**Crystals of space group Cm: formation energies**

Calculations with r2SCAN+D3(BJ) in GPAW gave the formation energies of 20 crystals of space group Cm shown in the table. The mean atomic mass is not a calculated result. It follows from the chemical formula.

| crystal | formation energy (eV/atom) | mean atomic mass (u) |
|---|---|---|
| Bi3SbS6 | -0.4096 | 94 |
| BiSbTe2Se | -0.2339 | 133 |
| Al2Ga4Se3S3 | -0.8345 | 55 |
| ZrSn3S8 | -0.8940 | 59 |
| Mo2TeSe2S | -0.6962 | 85 |
| NbWTe4 | -0.3199 | 131 |
| NbWSe4 | -0.8041 | 99 |
| Hf4Se3S5 | -1.7734 | 93 |
| NbWS4 | -1.1484 | 67 |
| In5BiTe9 | -0.3590 | 129 |
| Ta2W2TeSe7 | -0.6915 | 117 |
| Sb4Te5Se | -0.1441 | 120 |
| Ga6TeSe5 | -0.6339 | 78 |
| HfPt2TeSe2S3 | -0.7734 | 106 |
| HfSn2Se5S | -0.8239 | 94 |
| Pt8Te3Se5 | -0.3479 | 146 |
| AlB4P2N3 | -0.5441 | 17 |
| NbW3S8 | -1.0822 | 75 |
| TiWS4 | -1.1499 | 60 |
| WMo2Se3S3 | -0.8790 | 79 |

The largest value of formation energy belongs to Sb4Te5Se (-0.1441 eV/atom), the smallest to Hf4Se3S5 (-1.7734 eV/atom). Crystals with a higher mean atomic mass tend to have a higher formation energy. The tendency does not hold for Hf4Se3S5 compared with AlB4P2N3. Although Hf4Se3S5 has the higher mean atomic mass (93 u, against 17 u for AlB4P2N3), its formation energy of -1.7734 eV/atom is lower than the -0.5441 eV/atom of AlB4P2N3. Series with one element changing down a group: NbWS4 -1.1484 eV/atom, NbWSe4 -0.8041 eV/atom, NbWTe4 -0.3199 eV/atom. Formation energy rises monotonically. Hf4Se3S5 and HfSn2Se5S have nearly the same mean atomic mass (93 u and 94 u) but clearly different formation energy (-1.7734 eV/atom and -0.8239 eV/atom).

Calculations like these do not establish that every listed crystal can be made. Some are known only on paper.